For 18 point defects in crystals that contain gold, defect formation energy, outward shift of the neighbours and maximum shift of a host atom were calculated with PBE using VASP and are tabulated below.

```
crystal     crystal structure                                                                                       defect  defect formation energy (eV)  mean outward shift of neighbours (Å)  max. shift of a host atom (Å)
LiAuS                    Fddd                                                                  S vacancy, cell of 23 atoms                          2.03                                 -0.05                           0.50
LaAu2Si2               I4/mmm                                                          Si-on-Au antisite, cell of 25 atoms                          1.50                                 -0.01                           0.04
YCu4Au                  F-43m                                                           Y-on-Cu antisite, cell of 24 atoms                          1.27                                  0.11                           0.14
CsAuBr3                I4/mmm                                                   Au vacancy (4-fold site), cell of 29 atoms                          1.16                                  0.44                           0.59
La2Au3Sb                 Pmm2  Au vacancy (next to 1 Au and 2 Sb), +1% biaxial strain in the (001) plane, cell of 23 atoms                          1.14                                 -0.21                           0.23
YAuO2                P6_3/mmc                       Au vacancy, −1.5% biaxial strain in the (0001) plane, cell of 31 atoms                          1.10                                  0.14                           0.14
Au2Bi             cubic Laves                                                          Au-on-Bi antisite, cell of 24 atoms                          0.96                                 -0.05                           0.12
MgBe4Au3                   R3                                                          Mg-on-Au antisite, cell of 32 atoms                          0.92                                  0.06                           0.43
MgAu2SiO4               P-3m1                                                                 Au vacancy, cell of 31 atoms                          0.59                                 -0.56                           0.87
InCuAu2                P4/mmm                   In-on-Au antisite, +1% biaxial strain in the (001) plane, cell of 32 atoms                          0.56                                  0.03                           0.16
Cu2Au               CdI2 type                                                                 Au vacancy, cell of 26 atoms                          0.52                                 -0.05                           0.08
Au2PbP2                  Cmcm                                                                 Pb vacancy, cell of 29 atoms                          0.51                                 -0.01                           0.05
LuAu                CsCl type                                                                 Lu vacancy, cell of 31 atoms                          0.35                                  0.15                           0.16
In2Au                  P4/nmm                                        In vacancy (next to 1 Au and 12 In), cell of 23 atoms                          0.34                                 -0.05                           0.11
CoAuSi4                  C2/m               Si-on-Au antisite, −0.8% biaxial strain in the (10-10) plane, cell of 24 atoms                          0.34                                 -0.04                           0.07
Au2PdPt                  P2/m                            Pt-on-Au antisite (next to 6 Au, 4 Pd and 2 Pt), cell of 32 atoms                          0.33                                 -0.02                           0.04
Au5Sn                     R32                                                          Au-on-Sn antisite, cell of 24 atoms                          0.13                                 -0.03                           0.05
BaTaAl4Au4               P4mm                                                   Au vacancy (site 1 of 3), cell of 29 atoms                         -0.60                                 -0.55                           1.02
```

Across the table, defect formation energy and maximum shift of a host atom vary without a clear relation.

All defects are neutral. Their energies are for atoms exchanged with the pure elements.